**Computed density and lattice parameter a for a set of crystals of space group I4mm that contain phosphorus**

The following table gives the density and lattice parameter a of 6 crystals of space group I4mm that contain phosphorus, as calculated in SIESTA with PBE.

\begin{tabular}{lrr}
\hline
crystal & density (g/cm³) & a (Å) \\
\hline
GaIn4As4P & 6.242 & 4.01 \\
In4BAs4P & 5.834 & 3.99 \\
AlIn4As4P & 5.878 & 3.96 \\
KYZn6P5 & 4.462 & 3.91 \\
NaYZn6P5 & 4.495 & 3.89 \\
LiYZn6P5 & 4.457 & 3.87 \\
\hline
\end{tabular}

In most cases, a larger lattice parameter a goes together with a higher density. One exception: In4BAs4P has a larger lattice parameter a than AlIn4As4P (3.99 Å against 3.96 Å), while the density of In4BAs4P is lower (5.834 g/cm³ against 5.878 g/cm³). The series LiYZn6P5 3.87 Å, NaYZn6P5 3.89 Å, KYZn6P5 3.91 Å differs only in one element, taken further down the same group each time. Along it, the lattice parameter a increases steadily.